The table below lists the lattice parameter a and band gap of 10 crystals of space group Fm-3m that contain oxygen. All values were calculated with LAK in VASP.

```
crystal    a (Å)  band gap (eV)
Ca2ZrTiO6   8.02          3.099
Ba2ZrTiO6   8.27          2.861
Ba2HfTiO6   8.23          2.928
MgPb2TeO6   8.05          3.452
Sr2TiBiO6   8.30          0.000
Sr2RuBiO6   8.44          0.708
Sr2ZrTiO6   8.11          3.009
Cs2TaNbO6   8.31          2.032
Ba2NiMoO6   8.14          2.336
Ba2CoMoO6   8.15          0.000
```

- The series Ca2ZrTiO6 3.099 eV, Sr2ZrTiO6 3.009 eV, Ba2ZrTiO6 2.861 eV replaces one element by the next one down its group each time. The band gap goes down at each step.
- The lattice parameter a and the band gap tend to move in opposite directions here: a larger lattice parameter a usually comes with a smaller band gap.
- The trend does not hold for Cs2TaNbO6 and Ba2CoMoO6. The lattice parameter a is 8.31 Å for Cs2TaNbO6 and 8.15 Å for Ba2CoMoO6, while the band gap is 2.032 eV and 0.000 eV respectively, so the band gap of Cs2TaNbO6 is larger.
- If we separate out the 3 crystals that contain zirconium, their mean band gap comes to 2.990 eV, against 1.637 eV for the rest.
- Sr2TiBiO6 and Cs2TaNbO6 have nearly the same lattice parameter a (8.30 Å and 8.31 Å) but clearly different band gaps: 0.000 eV and 2.032 eV.